The table below gives the bulk modulus, minimum optical phonon frequency and longitudinal speed of sound of 8 crystals of four elements, calculated with MACE-MPA-0 in MACE 0.3.16.

```json
[
  {"crystal": "Ba3HfSnO7", "structure": "I4mm", "bulk modulus (GPa)": 117.7, "min. optical phonon at Γ (cm⁻¹)": 63.07, "longitudinal speed of sound (km/s)": 5.36},
  {"crystal": "Co2NiRuSi4", "structure": "R-3m", "bulk modulus (GPa)": 235.8, "min. optical phonon at Γ (cm⁻¹)": 51.51, "longitudinal speed of sound (km/s)": 6.27},
  {"crystal": "PdPt3SiGe", "structure": "Pmma", "bulk modulus (GPa)": 181.8, "min. optical phonon at Γ (cm⁻¹)": -99.47, "longitudinal speed of sound (km/s)": 3.80},
  {"crystal": "TiTaMoC3", "structure": "P3m1", "bulk modulus (GPa)": 320.7, "min. optical phonon at Γ (cm⁻¹)": 71.17, "longitudinal speed of sound (km/s)": 7.82},
  {"crystal": "Zr2HfCN2", "structure": "I4mm", "bulk modulus (GPa)": 261.3, "min. optical phonon at Γ (cm⁻¹)": 120.87, "longitudinal speed of sound (km/s)": 7.28},
  {"crystal": "Al3GaPN3", "structure": "P3m1", "bulk modulus (GPa)": 141.8, "min. optical phonon at Γ (cm⁻¹)": 89.24, "longitudinal speed of sound (km/s)": 8.06},
  {"crystal": "Si2GeSnO8", "structure": "Cmmm", "bulk modulus (GPa)": 231.4, "min. optical phonon at Γ (cm⁻¹)": 149.01, "longitudinal speed of sound (km/s)": 8.79},
  {"crystal": "LaV2AgO6", "structure": "P4/mmm", "bulk modulus (GPa)": 183.4, "min. optical phonon at Γ (cm⁻¹)": -173.43, "longitudinal speed of sound (km/s)": 6.51}
]
```

As a rule, the crystals with a higher minimum optical phonon frequency also have a higher longitudinal speed of sound, though the rule is not strict. Ba3HfSnO7 and LaV2AgO6 run against this: Ba3HfSnO7 has the higher minimum optical phonon frequency (63.07 cm⁻¹ against −173.43 cm⁻¹), yet its longitudinal speed of sound is lower (5.36 km/s against 6.51 km/s). If we sort the table by longitudinal speed of sound, Si2GeSnO8 comes out on top with 8.79 km/s and PdPt3SiGe at the bottom with 3.80 km/s. Read the negative entries in this phonon table as imaginary frequencies. Where one appears, the structure as given is not stable.